Calculated mean nearest-neighbour distance and surface energy for films with (110) faces

I ran PET-MAD-S 1.6 calculations in UPET on 10 films with (110) faces, and the table below collects their mean nearest-neighbour distance and surface energy.

```
crystal,crystal structure,film,mean nearest-neighbour distance (Å),surface energy (J/m²)
V2Cd2O7(110),C2/m,5.5 Å,1.79,0.59
MgF2(110),rutile,9.8 Å,1.95,0.80
Ti2CN(110),P4/mmm,8.5 Å,2.07,1.61
GaB2As3(110),Cmc2_1,5.4 Å,2.09,0.92
SiSe2(110),I-42d,10.6 Å,2.23,0.54
Ga2GeTe(110),I-42d,8.4 Å,2.50,0.62
HfTiSi4(110),F222,8.5 Å,2.51,2.29
Al2Ru(110),I4/mmm,13.3 Å,2.54,1.87
Sn4PbSe5(110),I4/mmm,9.0 Å,2.93,0.30
Cs2RbI3(110),I4/mmm,3.8 Å,3.78,0.10
```

The highest surface energy in the table belongs to HfTiSi4(110), at 2.29 J/m², and the lowest to Cs2RbI3(110), at 0.10 J/m². In this table, the surface energy and the mean nearest-neighbour distance show no clear relation.